Crystals that contain iron and their calculated maximum atomic spin moment and formation energy

Gathered in the table are 11 crystals that contain iron, together with their maximum atomic spin moment and formation energy as calculated with VASP using PBEsol. The column of mean atomic masses derives from the formulas and not from the calculations.

| crystal | structure | max. spin moment of an atom (μB) | mean atomic mass (u) | formation energy (eV/atom) |
|---|---|---|---|---|
| FeNi2Pt12 | I4/m | 3.098 | 167.61 | -0.0666 |
| CrFeTe2 | P-3m1 | 3.005 | 90.76 | 0.0119 |
| Fe9NiPdPt | Pm | 2.722 | 71.90 | 0.0457 |
| Fe4Pd | Fmmm | 2.600 | 65.96 | 0.0775 |
| AlFe2Sn | Heusler | 0.172 | 64.35 | -0.1014 |
| Fe3Co5 | Amm2 | 2.469 | 57.78 | 0.0783 |
| TiFe2 | P6_3/mmc | 0.877 | 53.19 | -0.3352 |
| Sc2Fe17C3 | R-3m | 2.323 | 48.88 | -0.0927 |
| ZrFe6Si6 | P6/mmm | 1.200 | 45.75 | -0.6072 |
| Mn2FeCuO6 | R3 | 3.579 | 32.53 | -1.4663 |
| Sc2AlFeO6 | Fm-3m | 0.942 | 26.87 | -2.4678 |

The formation energy spans the range from -2.4678 eV/atom for Sc2AlFeO6 to 0.0783 eV/atom for Fe3Co5. In most of these crystals a higher mean atomic mass is matched by a higher formation energy, although this holds as a tendency rather than a rule. A counterexample is provided by FeNi2Pt12, whose mean atomic mass is higher than that of Fe3Co5 (167.61 u against 57.78 u) while its formation energy is lower (-0.0666 eV/atom against 0.0783 eV/atom).